The volume per atom and density of crystals that contain mercury from calculation

The following table reports calculated values of the volume per atom and density for 13 crystals that contain mercury, obtained at the PBEsol level in VASP.

```json
[
  {"crystal": "CaHgF4 (Cmmm)", "volume per atom (Å³)": 16.276, "density (g/cm³)": 5.4},
  {"crystal": "Al3InHg2Te8 (C2)", "volume per atom (Å³)": 32.562, "density (g/cm³)": 5.9},
  {"crystal": "MgCd4Hg3Se4S4 (P3m1)", "volume per atom (Å³)": 26.475, "density (g/cm³)": 6.0},
  {"crystal": "CdHgS2 (Pca2_1)", "volume per atom (Å³)": 25.164, "density (g/cm³)": 6.2},
  {"crystal": "Hg2GeSnP4 (I-4)", "volume per atom (Å³)": 23.592, "density (g/cm³)": 6.3},
  {"crystal": "CdHgSeS (Ima2)", "volume per atom (Å³)": 26.850, "density (g/cm³)": 6.6},
  {"crystal": "HgPb5Se2S4 (P-6m2)", "volume per atom (Å³)": 31.457, "density (g/cm³)": 6.7},
  {"crystal": "MgHgNF (P3m1)", "volume per atom (Å³)": 15.873, "density (g/cm³)": 6.7},
  {"crystal": "Mg2GaIn2Hg (Pm)", "volume per atom (Å³)": 21.782, "density (g/cm³)": 7.0},
  {"crystal": "La6InHgC2 (P4/mmm)", "volume per atom (Å³)": 27.259, "density (g/cm³)": 7.1},
  {"crystal": "Mg3CdHg4O8 (Pm)", "volume per atom (Å³)": 14.846, "density (g/cm³)": 7.8},
  {"crystal": "CuHgO (Cmme)", "volume per atom (Å³)": 17.548, "density (g/cm³)": 8.8},
  {"crystal": "CdHg4Te4Se (R-3m)", "volume per atom (Å³)": 26.322, "density (g/cm³)": 9.5}
]
```

Of the crystals in the table, Al3InHg2Te8 has the largest volume per atom, at 32.562 Å³, while Mg3CdHg4O8 has the smallest, at 14.846 Å³. Knowing the density of a crystal in this set says little about its volume per atom, since the two vary without any evident pattern. A crystal's density equals its mean atomic mass divided by its volume per atom. When the mass is expressed in u and the volume in Å³, the result is multiplied by 1.6605 to give g/cm³. The 4 crystals that contain selenium have a mean volume per atom of 27.776 Å³, compared with 21.656 Å³ for the remainder. Calculations of this kind do not show whether all of these crystals can be made, and some of them exist only on paper.